**Table of volume per atom and density for crystals of space group Imm2**

The data set covers 11 crystals of space group Imm2. For each of them the volume per atom and density were calculated in the unnamed plane-wave code with r2SCAN+D3(BJ)-ATM, and the results are listed in the table.

```
crystal,volume per atom (Å³),density (g/cm³)
Zr3Ge3N8,12.159,5.888
Ge3Sn3N8,11.499,7.077
MgZn4O5,11.715,5.186
Ga3AsP2,20.814,4.601
Ga3Bi2P,27.157,6.707
TiV2RuO8,10.058,5.212
Ga5SbAs4,23.610,5.416
Ga3Sb2P,25.357,5.279
Mg2Zn2CdS5,21.627,3.471
NaLaZr2O6,13.433,5.443
Mo3SnS8,19.386,4.733
```

The volumes per atom do not follow the densities in any clear way across this set. The relation used for density is a simple one: the mean atomic mass, in u, is divided by the volume per atom, in Å³, and the result is multiplied by 1.6605 to give g/cm³. A close match in density does not imply a close match in volume per atom, as the comparison of Ga5SbAs4 and NaLaZr2O6 shows: their densities are 5.416 g/cm³ and 5.443 g/cm³, their volumes per atom 23.610 Å³ and 13.433 Å³. The density is highest for Ge3Sn3N8, with 7.077 g/cm³, and lowest for Mg2Zn2CdS5, with 3.471 g/cm³.